Here we give the c-axis Drude plasma energy, c-axis phonon-limited resistivity at 300 K, electron mean free path at 300 K and minimum optical phonon frequency for 20 crystals of three elements. These are calculated values, obtained with PBEsol in the unnamed code.

```
crystal            c-axis Drude plasma energy (eV)  c-axis phonon-limited resistivity at 300 K (μΩ cm)  electron mean free path at 300 K (nm)  min. optical phonon at Γ (cm⁻¹)
TiAl2Ag (I-4m2)                                5.4                                               22.75                                    3.9                              156
PtRhIr2 (P4mm)                                 6.8                                                8.64                                    7.8                               95
Hf2Al3Ir (R-3m)                                4.3                                               20.50                                    5.9                               90
SrCdSi (P-6m2)                                 2.5                                               82.82                                    4.9                               94
Cu2SnSb (P-6m2)                                6.5                                               11.17                                   11.8                              103
ZrHfN2 (P4/mmm)                                9.1                                               11.01                                    6.1                              177
LaSi2Ge2 (P-3m1)                               4.9                                               41.19                                    3.9                               94
Sc2GeTe (R-3m)                                 2.6                                               20.54                                   20.6                              127
GaNiCu (P3m1)                                  6.5                                                7.86                                   10.1                              106
Zr2AlSb3 (P-4m2)                               1.6                                              136.50                                    8.7                               87
NbMoSi4 (P4/mmm)                               2.3                                               40.78                                   13.2                              186
NiRuSi2 (P4mm)                                 3.8                                               43.09                                    7.0                              162
InAg2Sb (P-6m2)                                5.6                                               19.89                                    8.7                               85
VMoC (P3m1)                                    5.6                                                9.26                                    9.0                              231
TiMoN (P3m1)                                   5.1                                               14.30                                    7.5                              200
NaCdSi (P4/nmm)                                2.6                                               51.16                                   11.2                               84
TaRuGe (P4/nmm)                                4.2                                               37.86                                    3.6                               96
In2Cu2Au (P3m1)                                5.7                                               11.18                                   15.5                               61
Ta3GaRu2 (P4/mmm)                              2.8                                               87.43                                    3.7                               65
ZrHfC (R3m)                                    3.4                                               33.13                                    7.2                              167
```

- Zr2AlSb3 and ZrHfN2 mark the lower and upper limits of the c-axis Drude plasma energy, with 1.6 eV and 9.1 eV respectively.
- Where the c-axis phonon-limited resistivity at 300 K is higher, the c-axis Drude plasma energy is usually lower.
- Compare LaSi2Ge2 and Sc2GeTe. The c-axis phonon-limited resistivity at 300 K of LaSi2Ge2 (41.19 μΩ cm) is higher than that of Sc2GeTe (20.54 μΩ cm), but the c-axis Drude plasma energy of LaSi2Ge2 (4.9 eV) is higher than that of Sc2GeTe (2.6 eV).
- Among the crystals that contain copper, 3 in number, the mean c-axis Drude plasma energy is 6.2 eV, against 4.3 eV among the others.